Elastic constant C13 and elastic constant C12 of crystals of three elements

For 8 crystals of three elements, the elastic constant C13 and elastic constant C12 were calculated with CHGNet 0.3.0 in the chgnet package. The results are listed in the table below. Unlike the calculated properties, the mean atomic mass requires nothing beyond the formula.

\begin{tabular}{lrrr}
\hline
crystal & mean atomic mass (u) & C13 (GPa) & C12 (GPa) \\
\hline
BaCd2Sb2 (P-3m1) & 121.13 & 16 & 23 \\
NaCrS2 (P-3m1) & 34.78 & 25 & 31 \\
MgHgSe2 (P-4m2) & 95.71 & 38 & 31 \\
BaCd2As2 (P-3m1) & 102.40 & 28 & 34 \\
Mg2Cd3Se5 (I-4m2) & 78.07 & 46 & 39 \\
BaCd2P2 (P-3m1) & 84.82 & 26 & 32 \\
Sn3Te2Se (P-3m1) & 115.05 & 26 & 28 \\
MgBe2P2 (P-3m1) & 20.86 & -7 & -11 \\
\hline
\end{tabular}

Sorted by elastic constant C13, the crystals fall roughly into the same order by elastic constant C12. A higher elastic constant C13 usually comes with a higher elastic constant C12. The tendency does not hold for MgHgSe2 and BaCd2P2. The elastic constant C13 of MgHgSe2, 38 GPa, is higher than that of BaCd2P2, 26 GPa, but its elastic constant C12, 31 GPa, is lower than the 32 GPa of BaCd2P2. The mean elastic constant C13 is 37 GPa for the 3 crystals that contain selenium and 18 GPa for all others.